### Calculated Poisson's ratio and Young's modulus for crystals of space group Imm2

What follows are calculated Poisson's ratio and Young's modulus for 12 crystals of space group Imm2. I did the calculations in MACE 0.3.16 at the MACE-MPA-0 level.

| crystal | Poisson's ratio | Young's modulus (GPa) |
|---|---|---|
| In4BAsP4 | 0.36 | 63 |
| Co3PtRuSi10 | 0.42 | 84 |
| MgZn4S3O2 | 0.32 | 86 |
| GaIn2AsN2 | 0.34 | 89 |
| Al5As4P | 0.31 | 98 |
| NaLaRu2O6 | 0.39 | 113 |
| GaB2P3 | 0.27 | 140 |
| Ni3Pd | 0.32 | 203 |
| Co2NiCu | 0.31 | 204 |
| MgZnAl2Ga2O8 | 0.29 | 216 |
| Ta2NbCo12Mo | 0.31 | 263 |
| TaNbP2 | 0.25 | 307 |

I see a general trend: a higher Poisson's ratio usually comes with a lower Young's modulus. An exception I noticed is NaLaRu2O6: its Poisson's ratio of 0.39 is above the 0.32 of MgZn4S3O2, but its Young's modulus, 113 GPa, is higher than the 86 GPa I get for MgZn4S3O2. Of all the crystals here, Co3PtRuSi10 has the highest Poisson's ratio, 0.42, and TaNbP2 the lowest Poisson's ratio, 0.25.